**Crystals of two elements and their volume per atom and density**

For this table we took 13 crystals of two elements and ran BLYP calculations in VASP to get their volume per atom and density. We did not compute the mean atomic mass. We just read it off the chemical formula.

```
crystal    structure  volume per atom (Å³)  density (g/cm³)  mean atomic mass (u)
SiC             Pmma                  11.3              3.0                  20.0
MgO        rock salt                   9.7              3.4                  20.2
MnB2          P6/mmm                   7.8              5.4                  25.5
Ti2O3           R-3c                  10.9              4.4                  28.7
LaB6           Pm-3m                  10.5              4.6                  29.1
TiAl          P4/mmm                  16.7              3.7                  37.4
AlCo       CsCl type                  11.9              6.0                  43.0
Ca3Ga          Fm-3m                  31.4              2.5                  47.5
SiGe     zinc blende                  23.2              3.6                  50.4
AlRu       CsCl type                  14.1              7.6                  64.0
InP         wurtzite                  28.0              4.3                  72.9
YSe        rock salt                  25.3              5.5                  83.9
LaAs       rock salt                  31.3              5.7                 106.9
```

Ca3Ga stood out with the largest volume per atom of the set, 31.4 Å³, and MnB2 with the smallest volume per atom, 7.8 Å³. When we lined up volume per atom against mean atomic mass, the crystals with a larger volume per atom mostly had a higher mean atomic mass too, though not in every case. Take Ca3Ga and YSe. Ca3Ga had a larger volume per atom (31.4 Å³ vs. 25.3 Å³) but a lower mean atomic mass (47.5 u vs. 83.9 u), which went against the trend. The volume per atom alone did not settle the mean atomic mass. Ca3Ga at 31.4 Å³ and LaAs at 31.3 Å³ were close in volume per atom, yet their mean atomic masses were 47.5 u and 106.9 u.